Listed here are 14 crystals that contain aluminium with their minimum direct gaps, as calculated with PBEsol in GPAW 26.7.0. I did not calculate the mean atomic mass: it follows from the formula alone.

| crystal | structure | minimum direct gap (eV) | mean atomic mass (u) |
|---|---|---|---|
| Al2SiO5 | C2/c | 5.79 | 20.26 |
| ScAl3N4 | Cm | 3.73 | 22.74 |
| ScAlN2 | P4/mmm | 0.60 | 24.99 |
| Al3InO6 | Pc | 3.59 | 29.18 |
| Al4Bi2O9 | Pbam | 2.67 | 44.66 |
| Lu2ScAlO6 | R-3 | 4.19 | 51.79 |
| Al5GaAs6 | Cm | 1.44 | 54.51 |
| Al4GaAs5 | Cm | 1.54 | 55.23 |
| AlGa2As2P | P3m1 | 0.92 | 57.87 |
| AlInAsP | Cc | 1.21 | 61.92 |
| AlGaIn2As4 | Cm | 0.23 | 78.25 |
| TaAlFe2 | Heusler | 0.29 | 79.91 |
| Al2Os | I4/mmm | 1.19 | 81.40 |
| AlIn2Sb3 | Imm2 | 0.21 | 103.65 |

A larger minimum direct gap mostly goes with a lower mean atomic mass in this table. The tendency does not hold for Al4GaAs5 and ScAlN2: with 1.54 eV the minimum direct gap of Al4GaAs5 is larger than the 0.60 eV of ScAlN2, while the mean atomic mass of Al4GaAs5, 55.23 u, is higher than that of ScAlN2, 24.99 u.

No crystal here exceeds the minimum direct gap of Al2SiO5, which is 5.79 eV, and none falls below that of AlIn2Sb3, which is 0.21 eV. Taking only the 4 crystals that contain oxygen, I get a mean minimum direct gap of 4.06 eV. For the rest the mean is 1.14 eV.